Crystals that contain zinc: Fermi velocity and formation energy

The table lists 10 crystals that contain zinc with their Fermi velocity and formation energy. All values were calculated with PBEsol in SIESTA 5.4.2.

| crystal | mean Fermi velocity (×10⁵ m/s) | formation energy (eV/atom) |
|---|---|---|
| Zn2PbBi (Pm) | 10.17 | 0.16 |
| Zn2AuGe (F-43m) | 9.78 | 0.09 |
| ZnFeTe2 (P-3m1) | 4.00 | 0.07 |
| ZnInCdNi (P4mm) | 7.44 | 0.05 |
| ZnAl2 (CdI2 type) | 12.93 | −0.02 |
| ZnRu2Ge (P4/mmm) | 3.65 | −0.12 |
| Zn2CoAu (P4/mmm) | 4.32 | −0.15 |
| Ti2ZnNi (P4/mmm) | 2.29 | −0.28 |
| Hf2ZnRe (Heusler) | 3.99 | −0.30 |
| ZnCuS2 (P3m1) | 3.94 | −0.40 |

Compare the Fermi velocity with the formation energy. In most cases the crystal whose Fermi velocity is higher also has the higher formation energy. ZnAl2 is an exception. Its Fermi velocity is higher than that of Zn2AuGe (12.93 ×10⁵ m/s against 9.78 ×10⁵ m/s). Yet its formation energy is lower: −0.02 eV/atom against 0.09 eV/atom.